Notes on point defects in crystals that contain oxygen: gap between filled and empty levels and maximum atomic spin moment

Here are 7 point defects in crystals that contain oxygen. For each one we give the gap between filled and empty levels and maximum atomic spin moment, calculated with HSE06@PBE in GPAW. The structures used here come from an earlier relaxation with PBEsol.

```
crystal    crystal structure                            defect  gap between filled and empty levels (eV)  max. spin moment of an atom (μB)
K2CdSe2O6               R-3m                          12.5% Sr                                       1.3                              0.21
SiO2                P4_12_12  H interstitial, cell of 25 atoms                                       5.0                              0.26
Zr3HfO8                 Amm2                           12.5% N                                       2.1                              0.27
AlGaO3                    Cm                           8.33% P                                       1.7                              0.27
Si3GeO8                  P-4        Ga-doped, cell of 24 atoms                                       1.9                              0.27
ZnSnO3                  C2/m                           16.7% N                                       1.4                              0.28
GeO2                I4_1/amd        Ag-doped, cell of 30 atoms                                       1.6                              0.35
```

The maximum atomic spin moment spans a range from 0.21 μB for K2CdSe2O6 with 12.5% Sr to 0.35 μB for Ag-doped GeO2. Knowing the maximum atomic spin moment of a crystal in this table does not tell you much about its gap between filled and empty levels.